# Table of change in volume per atom and distance to the site's neighbours: point defects in crystals that contain scandium

For 11 point defects in crystals that contain scandium I calculated the change in volume per atom and distance to the site's neighbours with PBEsol, using VASP. The results are in the table.

```
crystal	crystal structure	defect	change in volume (%)	mean distance to neighbours (Å)
LiScTe4	P2_1/c	Bi-doped, cell of 24 atoms	0.4	2.974
ScNiSb	half-Heusler	12.5% Ag	2.5	2.737
ScFeBi2O6	R3	Cd-doped, cell of 30 atoms	-2.9	2.383
YSc4N5	R-3m	20% C	2.2	2.331
Sc3In2N5	C2/m	20% C	2.2	2.302
YSc2Al2N5	R-3m	20% C	2.7	2.243
YSc3O6	R3	Sn-doped, cell of 40 atoms	1.8	2.208
ScTaC2	R-3m	W-doped, cell of 28 atoms	-0.7	2.179
Sc5InN6	P-3m1	Mn-doped, cell of 36 atoms	-1.8	2.154
ScAlCu2O4	P2/m	25% Cd	3.8	2.126
ScInN2	P3m1	Sn-doped, cell of 36 atoms	2.3	2.092
```

The distance to the site's neighbours ranges from 2.092 Å for Sn-doped ScInN2 to 2.974 Å for Bi-doped LiScTe4. In this set, knowing the distance to the site's neighbours of a crystal tells me little about its change in volume per atom. For Mn-doped Sc5InN6 I get a distance to the site's neighbours of 2.154 Å and for ScAlCu2O4 with 25% Cd one of 2.126 Å, so nearly the same. Their changes in volume per atom, −1.8 % and 3.8 %, are clearly apart.